## Crystals of two elements and their volume per atom, Young's modulus and longitudinal speed of sound

Below are 10 crystals of two elements. Their volume per atom, Young's modulus and longitudinal speed of sound were calculated with LDA. The program was CP2K 2026.2.

```
crystal,structure,volume per atom (Å³),Young's modulus (GPa),longitudinal speed of sound (km/s)
GaCo,CsCl type,11.2,202,5.77
Cu3N,ReO3 type,13.2,118,5.59
YSe,rock salt,22.4,104,4.87
Si3Sn,Cmcm,22.5,129,6.32
InP,wurtzite,24.9,86,4.87
B2Te5,I4/m,25.3,63,3.31
SiSn,P-6m2,25.8,105,5.10
LaP,rock salt,26.4,124,5.28
InSb,Cmcm,26.7,38,2.71
Rb2Te,antifluorite,47.8,15,2.53
```

No crystal in the table has a Young's modulus above that of GaCo, which is 202 GPa. No crystal has one below that of Rb2Te, which is 15 GPa. Crystals with a higher longitudinal speed of sound mostly have a higher Young's modulus as well. Compare Cu3N with LaP. Cu3N has a longitudinal speed of sound of 5.59 km/s, LaP one of 5.28 km/s. Still, Cu3N has a lower Young's modulus, with 118 GPa against 124 GPa.